**Computed lattice parameter a and density across crystals of space group I2_12_12_1 that contain germanium**

This table collects 9 crystals of space group I2_12_12_1 that contain germanium. Their lattice parameter a and density were calculated with VASP 6.6.1 at the r2SCAN level.

```json
[
  {"crystal": "Sr2Au3PdGe4", "a (Å)": 6.37, "density (g/cm³)": 9.2},
  {"crystal": "MgGeSbAs", "a (Å)": 6.11, "density (g/cm³)": 4.4},
  {"crystal": "CdGeAsP", "a (Å)": 5.83, "density (g/cm³)": 5.1},
  {"crystal": "MgGeAsP", "a (Å)": 5.81, "density (g/cm³)": 3.6},
  {"crystal": "GeSeS", "a (Å)": 5.71, "density (g/cm³)": 3.9},
  {"crystal": "SiGe", "a (Å)": 5.55, "density (g/cm³)": 3.9},
  {"crystal": "ZnGeAsP", "a (Å)": 5.54, "density (g/cm³)": 4.8},
  {"crystal": "LaGeNO2", "a (Å)": 5.48, "density (g/cm³)": 7.4},
  {"crystal": "BeGeTeC", "a (Å)": 4.96, "density (g/cm³)": 5.4}
]
```

If you compare lattice parameter a with density row by row, no consistent trend shows up. Of all entries, BeGeTeC has the smallest lattice parameter a and Sr2Au3PdGe4 the largest, at 4.96 Å and 6.37 Å respectively.